Computed mean nearest-neighbour distance, effective hole mass and effective electron mass of selected crystals of space group P3m1

For 12 crystals of space group P3m1, the table lists mean nearest-neighbour distance, effective hole mass and effective electron mass as calculated at the PBE level in GPAW. Note on the table: the mean atomic mass is taken from the formula and is not a calculated quantity.

| crystal | mean nearest-neighbour distance (Å) | hole mass (mₑ) | mean atomic mass (u) | electron mass (mₑ) |
|---|---|---|---|---|
| MnZn4S5 | 2.36 | 0.642 | 47.68 | 2.421 |
| NaBiTeSe | 2.90 | 0.308 | 109.64 | 0.508 |
| MgPbSe2 | 2.69 | 0.579 | 97.36 | 0.431 |
| Pb2SbBr | 3.12 | 0.765 | 154.02 | 0.378 |
| ZnPbSe2 | 2.61 | 0.484 | 107.63 | 0.374 |
| Si4GeC5 | 1.91 | 0.553 | 24.50 | 0.342 |
| Mg3HgSe2S2 | 2.54 | 0.423 | 61.95 | 0.171 |
| MgHgS2 | 2.51 | 0.342 | 72.25 | 0.124 |
| Al5Ga3As8 | 2.49 | 0.179 | 58.97 | 0.079 |
| ZnCdSe2 | 2.53 | 0.203 | 83.93 | 0.071 |
| SiGePb2C4 | 2.03 | 0.157 | 70.39 | 0.070 |
| Mg3ZnHg2Te6 | 2.79 | 0.203 | 108.76 | 0.069 |

Of all entries, MnZn4S5 shows the largest effective electron mass (2.421 mₑ) and Mg3ZnHg2Te6 the smallest (0.069 mₑ). Crystals with a larger effective electron mass mostly have a larger effective hole mass as well. NaBiTeSe and Si4GeC5 go against this: NaBiTeSe has the larger effective electron mass of the two (0.508 mₑ against 0.342 mₑ), yet its effective hole mass is smaller (0.308 mₑ against 0.553 mₑ). Pb2SbBr and ZnPbSe2 have nearly the same effective electron mass (0.378 mₑ and 0.374 mₑ) but clearly different effective hole mass (0.765 mₑ and 0.484 mₑ). The 3 crystals that contain sulfur have a mean effective electron mass of 0.905 mₑ, against 0.258 mₑ for the others.